## Films with (110) faces: minimum direct gap, surface energy, electron affinity and ionisation energy

Here 17 films with (110) faces are set side by side by their minimum direct gap, surface energy, electron affinity and ionisation energy. Every value was computed with r2SCAN using VASP.

| crystal | crystal structure | film | minimum direct gap (eV) | surface energy (J/m²) | electron affinity (eV) | ionisation energy (eV) |
|---|---|---|---|---|---|---|
| GeO2(110) | I-42d | 5.4 Å | 2.96 | 1.6 | 5.413 | 8.34 |
| HgS(110) | zinc blende | 16.7 Å | 0.52 | 0.2 | 5.226 | 5.74 |
| GaP(110) | zinc blende | 5.8 Å | 1.07 | 1.0 | 4.965 | 5.65 |
| ZnO(110) | P4_2/mnm | 13.7 Å | 1.42 | 1.2 | 4.645 | 6.06 |
| TaAlO4(110) | I4_1md | 6.9 Å | 3.87 | 1.4 | 4.421 | 8.29 |
| AlP(110) | zinc blende | 15.5 Å | 1.97 | 1.0 | 4.378 | 5.96 |
| CdS(110) | zinc blende | 8.2 Å | 2.09 | 0.5 | 4.173 | 6.26 |
| TiCoBi(110) | half-Heusler | 6.3 Å | 0.15 | 1.6 | 4.067 | 4.22 |
| GaSb(110) | zinc blende | 10.8 Å | 1.04 | 0.6 | 4.005 | 4.70 |
| MgTe(110) | rock salt | 12.5 Å | 1.06 | 0.5 | 3.927 | 4.98 |
| ZrTiO4(110) | C2/m | 11.0 Å | 3.74 | 0.8 | 3.626 | 7.34 |
| PbSe(110) | rock salt | 13.2 Å | 1.21 | 0.3 | 3.567 | 4.78 |
| CdPb4Te5(110) | I4/m | 7.1 Å | 1.27 | 0.3 | 3.353 | 4.51 |
| NaNO2(110) | Imm2 | 8.9 Å | 2.90 | 0.2 | 3.144 | 6.00 |
| ZnS(110) | zinc blende | 3.8 Å | 3.34 | 0.4 | 2.988 | 6.33 |
| Rb2Se(110) | antifluorite | 23.0 Å | 2.05 | 0.2 | 1.509 | 3.48 |
| Rb2SiF6(110) | Fm-3m | 9.1 Å | 7.63 | 0.2 | 0.888 | 8.52 |

Of all the crystals listed, Rb2SiF6(110) has the highest ionisation energy, namely 8.52 eV, and Rb2Se(110) the lowest, namely 3.48 eV. Broadly speaking, a higher ionisation energy goes hand in hand with a larger minimum direct gap in this table.

The trend does not always hold. HgS(110) has a higher ionisation energy than Rb2Se(110) (5.74 eV against 3.48 eV), yet its minimum direct gap is smaller: 0.52 eV compared with 2.05 eV. The 5 crystals in the table that contain oxygen have a mean ionisation energy of 7.21 eV, compared with 5.43 eV for the rest.